**Table of maximum shift of a host atom and defect formation energy: hafnium vacancies**

The following 8 hafnium vacancies were calculated with r2SCAN in the unnamed plane-wave code, and the table reports their maximum shift of a host atom and defect formation energy.

\begin{tabular}{lrrrr}
\hline
crystal & crystal structure & defect & max. shift of a host atom (Å) & defect formation energy (eV) \\
\hline
ZrHf & WC type & Hf vacancy, cell of 35 atoms & 0.034 & 2.5 \\
HfMoCN & P3m1 & Hf vacancy, cell of 35 atoms & 0.098 & 2.5 \\
Hf3CN2 & Immm & Hf vacancy (site 2 of 2), cell of 29 atoms & 0.138 & 3.5 \\
ZrHf2TiC2N2 & P4/mmm & Hf vacancy, cell of 31 atoms & 0.157 & 6.5 \\
YZrHf2 & Pmm2 & Hf vacancy (next to 6 Hf, 2 Y and 4 Zr), cell of 31 atoms & 0.214 & 2.9 \\
Hf2SiSnO8 & I-4m2 & Hf vacancy (8-fold site), cell of 23 atoms & 0.415 & 18.8 \\
Hf3As2S3 & P-62m & Hf vacancy, cell of 23 atoms & 0.648 & 5.2 \\
Hf2Te3S3 & – & Hf vacancy (7-fold site), sheet, cell of 31 atoms & 1.072 & 5.1 \\
\hline
\end{tabular}

- A larger maximum shift of a host atom usually goes with a higher defect formation energy in this table.
- The Hf vacancy in Hf2Te3S3 and the Hf vacancy in ZrHf2TiC2N2 run counter to this tendency. The Hf vacancy in Hf2Te3S3 has the larger maximum shift of a host atom of the two, 1.072 Å against 0.157 Å, but a lower defect formation energy, 5.1 eV against 6.5 eV.
- The maximum shift of a host atom is largest for the Hf vacancy in Hf2Te3S3 and smallest for the Hf vacancy in ZrHf, with values of 1.072 Å and 0.034 Å respectively.
- For the 3 entries that contain carbon, the maximum shift of a host atom averages 0.131 Å. The corresponding mean for the other entries is 0.477 Å.